Calculations with PET-OMat-S+D3(BJ) in UPET 0.3.1 supply the Young's modulus, Poisson's ratio and formation energy of the 13 crystals of space group C2 gathered in the following table.

```
crystal      Young's modulus (GPa)  Poisson's ratio  formation energy (eV/atom)
SeS5                         25.76             0.23                       -0.08
Sc3GaIn2N6                  280.80             0.26                       -1.00
Si3Ge3N8                    320.15             0.26                       -0.69
ZnCdAs2S6                    44.42             0.26                       -0.30
Sc3Ga2InN6                  283.26             0.27                       -1.05
AlGa3Cd2Se8                  51.87             0.27                       -0.64
Ga2In3P5                     95.02             0.28                       -0.27
AlGa3Ru2                    223.51             0.28                       -0.48
Cd2Sn2AsP3                   73.29             0.29                       -0.07
Zn6TeS5                      81.38             0.31                       -0.77
Hf3Si3As8                    77.33             0.31                       -0.21
Si3Sn3N8                    196.11             0.31                       -0.48
Cu4SiCS6                     54.75             0.35                       -0.15
```

As a rule, the formation energy tends to be lower where the Young's modulus is higher. One exception is Ga2In3P5: its Young's modulus is higher than that of AlGa3Cd2Se8 (95.02 GPa against 51.87 GPa), yet its formation energy, -0.27 eV/atom, is higher than that of AlGa3Cd2Se8, -0.64 eV/atom. On average, the formation energy is -0.80 eV/atom for the 4 crystals that contain nitrogen, against -0.33 eV/atom for the rest. The formation energy ranges from -1.05 eV/atom for Sc3Ga2InN6 to -0.07 eV/atom for Cd2Sn2AsP3.